I ran PW91 calculations in PySCF 2.15.1 for 8 crystals of the Cu3Au type, and the table gives the density of states near the Fermi level and Fermi velocity that came out of them. The crystal structures used here had already been relaxed with PBEsol. The mean atomic mass is not a result of the calculations. It follows from the formula.

```
crystal	DOS within 0.2 eV of the Fermi level (states/eV per atom)	mean atomic mass (u)	mean Fermi velocity (×10⁵ m/s)
Mg3Cd	0.40	46.33	11.04
Mg3Al	0.37	24.97	10.93
Ag3Pt	0.32	129.67	8.70
Cu3Au	0.29	96.90	8.61
LaTl3	0.47	188.01	6.41
LuMg3	0.78	61.97	5.41
Cu3Pt	0.45	96.43	5.29
Mg3Sc	0.91	29.47	4.42
```

Crystals with a higher density of states near the Fermi level mostly have a lower Fermi velocity. Compare Mg3Cd with Cu3Au. Although Mg3Cd has the higher density of states near the Fermi level, 0.40 states/eV per atom against 0.29 states/eV per atom, its Fermi velocity of 11.04 ×10⁵ m/s is higher than that of Cu3Au, 8.61 ×10⁵ m/s. Of all the crystals here, Mg3Cd has the highest Fermi velocity (11.04 ×10⁵ m/s), while Mg3Sc has the lowest (4.42 ×10⁵ m/s).